# Calculated formation energy, density and minimum direct gap for crystals of three elements

The table below covers 10 crystals of three elements. Its columns give the formation energy, density and minimum direct gap. None of these values was measured. They come from PBE calculations in VASP.

```
crystal,formation energy (eV/atom),density (g/cm³),minimum direct gap (eV)
AlGa4N5 (C2/m),-0.2207,6.6,1.0
Ga4InN5 (Imm2),-0.3226,6.1,0.8
CdTiO3 (R3c),-2.2327,5.9,2.5
Mg5HgO6 (P2/m),-2.2115,5.5,1.5
SrZrO3 (I4/mcm),-3.3100,5.3,3.7
LiRuN (P6_3mc),-0.1156,5.3,1.0
Cs4Cu6Te5 (P31m),-0.4330,4.2,2.0
Li5In3O4 (Pm),-1.2494,4.0,0.9
K3GaP2 (C2/c),-0.3887,1.8,1.4
NaS2N (Imm2),0.0314,1.7,0.8
```

The minimum direct gap and the formation energy mostly move in opposite directions here. Where the minimum direct gap is larger, the formation energy is usually lower. Compare LiRuN with Ga4InN5. The minimum direct gap is 1.0 eV for LiRuN and 0.8 eV for Ga4InN5. By the tendency, you would expect the opposite of what we find: the formation energy of LiRuN is higher, -0.1156 eV/atom against -0.3226 eV/atom. Compare K3GaP2 with Li5In3O4 as well. For K3GaP2, the minimum direct gap is larger: 1.4 eV against 0.9 eV. The formation energy of K3GaP2 is higher all the same, with -0.3887 eV/atom against -1.2494 eV/atom. NaS2N has the highest formation energy in the table, at 0.0314 eV/atom. SrZrO3 has the lowest formation energy, at -3.3100 eV/atom. Among the crystals that contain oxygen, 4 in all, the mean formation energy is -2.2509 eV/atom. Among the others it is -0.2415 eV/atom.